**Table of Poisson's ratio, lattice parameter c and transverse speed of sound for crystals of the NiAs type**

The Poisson's ratio, lattice parameter c and transverse speed of sound given here for 14 crystals of the NiAs type are calculated values (r2SCAN, the unnamed code).

| crystal | Poisson's ratio | c (Å) | transverse speed of sound (km/s) |
|---|---|---|---|
| NbC | 0.309 | 5.35 | 4.16 |
| MoAs | 0.238 | 6.69 | 3.73 |
| ZrSe | 0.257 | 7.42 | 3.19 |
| AlRh | 0.328 | 7.85 | 3.08 |
| NbAs | 0.326 | 6.95 | 2.81 |
| ZrTe | 0.252 | 7.87 | 2.79 |
| NiSb | 0.297 | 5.12 | 2.58 |
| SiSn | 0.327 | 6.92 | 2.21 |
| PaN | 0.363 | 6.04 | 2.12 |
| IrPb | 0.339 | 5.66 | 1.81 |
| NiS | 0.446 | 5.21 | 1.69 |
| PtPb | 0.357 | 5.52 | 1.51 |
| PdPb | 0.383 | 5.57 | 1.41 |
| AuSi | 0.419 | 5.47 | 1.39 |

The transverse speed of sound tends to decrease as the Poisson's ratio increases: crystals whose Poisson's ratio is higher mostly have a lower transverse speed of sound. An exception is NbC: its Poisson's ratio is higher than that of ZrTe (0.309 against 0.252), yet its transverse speed of sound is higher (4.16 km/s against 2.79 km/s). Among the listed crystals, the transverse speed of sound is highest for NbC (4.16 km/s) and lowest for AuSi (1.39 km/s). For the 3 crystals that contain lead, the mean transverse speed of sound is 1.58 km/s. For the remaining crystals it is 2.70 km/s.